Below are 6 point defects in crystals that contain nickel. For each one the table gives the substitution energy, density of states near the Fermi level, change in volume per atom and distance to the site's neighbours, as calculated with r2SCAN in the unnamed code.

| crystal | crystal structure | defect | substitution energy (eV) | DOS within 0.4 eV of the Fermi level (states/eV per atom) | change in volume (%) | mean distance to neighbours (Å) |
|---|---|---|---|---|---|---|
| Ni | fcc | Rh-doped, cell of 27 atoms | 0.091 | 1.17 | 1.51 | 2.495 |
| In3Ni2 | P-3m1 | Cu-doped, cell of 30 atoms | 0.365 | 0.32 | 0.55 | 2.779 |
| ZnBe6Ni | R-3m | Fe-doped, cell of 32 atoms | 0.390 | 0.22 | 1.63 | 2.454 |
| Ni3Si | Cu3Au type | Pd-doped, cell of 32 atoms | 0.482 | 0.60 | 1.64 | 2.518 |
| AlNi | CsCl type | Pt-doped, cell of 32 atoms | 0.689 | 0.44 | 0.74 | 2.579 |
| NiSi2 | fluorite | Pb-doped, cell of 48 atoms | 6.743 | 0.33 | 5.40 | 2.706 |

There is no obvious link between substitution energy and density of states near the Fermi level among these crystals. Of all entries, Rh-doped Ni has the highest density of states near the Fermi level at 1.17 states/eV per atom, and Fe-doped ZnBe6Ni has the lowest density of states near the Fermi level at 0.22 states/eV per atom.